## Calculated ionisation energy, electron affinity and minimum direct gap of films with (11-20) faces

For 15 films with (11-20) faces we tabulate the ionisation energy, electron affinity and minimum direct gap. These are computed results, obtained with PBE+D4 using VASP. Note for reference: the atomic positions and cells were relaxed with PBE before these calculations were run.

```
crystal,crystal structure,film,ionisation energy (eV),electron affinity (eV),minimum direct gap (eV)
Sr2AgAuBi2(11-20),P-6m2,9.8 Å,3.8,3.56,0.3
Cd2SeS(11-20),R-3m,7.9 Å,5.2,4.91,0.3
In2TeC(11-20),R3m,6.0 Å,4.6,4.35,0.4
Al5As3P2(11-20),R3m,6.0 Å,5.4,5.06,0.4
In4BiSbP2(11-20),–,"9 Å, Bi at the surface",4.6,3.80,0.8
In2SbP(11-20),–,"9 Å, Sb at the surface",4.9,4.00,0.9
GaInSbAs(11-20),P3m1,6.6 Å,5.0,4.27,1.1
Al2CuAgO4(11-20),P-6m2,5.8 Å,4.8,3.67,1.1
Zn2CdHgS4(11-20),P3m1,10.0 Å,5.9,4.39,1.5
CdS(11-20),wurtzite,8.4 Å,6.1,4.28,1.8
Zn3Se2S(11-20),P3m1,6.0 Å,5.8,3.74,2.1
AlAgTe2(11-20),R-3m,8.2 Å,5.5,3.40,2.2
LiAlS2(11-20),R3m,7.6 Å,6.1,3.49,2.6
CsRbI2(11-20),R-3m,13.5 Å,5.1,1.78,3.4
CsMgCl3(11-20),P6_3/mmc,14.9 Å,6.8,2.08,4.7
```

Although GaInSbAs(11-20) and CsRbI2(11-20) are almost matched in ionisation energy (5.0 eV versus 5.1 eV), they are well apart in minimum direct gap (1.1 eV versus 3.4 eV). The ionisation energy and the minimum direct gap tend to rise together: a higher ionisation energy mostly goes with a larger minimum direct gap.

The trend does not hold for Zn2CdHgS4(11-20) and CsRbI2(11-20). Although the ionisation energy of Zn2CdHgS4(11-20) is higher (5.9 eV against 5.1 eV), its minimum direct gap of 1.5 eV is smaller than the 3.4 eV of CsRbI2(11-20). The tendency fails too for Cd2SeS(11-20) relative to Al2CuAgO4(11-20). The ionisation energy of Cd2SeS(11-20) is higher (5.2 eV and 4.8 eV respectively), but its minimum direct gap is smaller (0.3 eV and 1.1 eV respectively).